Calculated mean nearest-neighbour distance and surface energy for films with (001) faces

The table below lists the mean nearest-neighbour distance and surface energy of 12 films with (001) faces, all calculated with SevenNet-l3i5 in SevenNet 0.13.0.

| crystal | crystal structure | film | mean nearest-neighbour distance (Å) | surface energy (J/m²) |
|---|---|---|---|---|
| W(001) | bcc | 9.5 Å | 2.6909 | 5.687 |
| Co3Cu2(001) | C2/m | 11.8 Å | 2.4449 | 1.938 |
| TiO2(001) | rutile | 4.4 Å | 1.8770 | 1.821 |
| MnP(001) | Pnma | 11.7 Å | 2.2580 | 1.665 |
| NiCu2(001) | I4/mmm | 15.8 Å | 2.5010 | 1.465 |
| GeO2(001) | P4_32_12 | 5.5 Å | 1.7118 | 1.389 |
| VC(001) | rock salt | 4.2 Å | 1.9740 | 1.189 |
| ZrTiO4(001) | P2/c | 10.2 Å | 1.9453 | 0.932 |
| CuAuSn2(001) | Pnnm | 4.3 Å | 2.6634 | 0.547 |
| CdO(001) | rock salt | 21.5 Å | 2.3786 | 0.520 |
| CaC2(001) | Cmcm | 9.5 Å | 1.7423 | 0.478 |
| PbSe(001) | rock salt | 15.5 Å | 2.9855 | 0.180 |

For this set of crystals there is no obvious connection between the surface energy and the mean nearest-neighbour distance.